Computed volume per atom and density of crystals of three elements

VASP calculations with TPSS give the volume per atom and density of the 10 crystals of three elements listed here. Mean atomic masses derive from the chemical formulas, not from the calculations.

```
crystal	structure	volume per atom (Å³)	mean atomic mass (u)	density (g/cm³)
GdB3O6	C2/c	9.940	28.57	4.772
Sc5GaN6	P4/mmm	11.234	31.55	4.663
Al2AsN	Cm	15.608	35.72	3.800
MoSiC2	P-4m2	11.778	37.01	5.218
AlBAs2	R3m	18.566	46.91	4.196
SrSnO3	cubic perovskite	13.663	50.87	6.182
GaIn2N3	I4/mmm	11.925	56.90	7.923
NbPbO3	cubic perovskite	13.466	69.62	8.585
Cd2SeS	R-3m	21.939	83.96	6.355
PbSnS2	P4/mmm	25.692	97.51	6.302
```

A higher mean atomic mass tends to go with a higher density. Al2AsN and GdB3O6 run against this trend. The mean atomic mass of Al2AsN is higher (35.72 u against 28.57 u), but its density is lower (3.800 g/cm³ against 4.772 g/cm³). Al2AsN has heavier atoms than GdB3O6, yet a lower density. The reason is its volume per atom of 15.608 Å³, compared with 9.940 Å³. Extremes of density: NbPbO3 at 8.585 g/cm³ and Al2AsN at 3.800 g/cm³.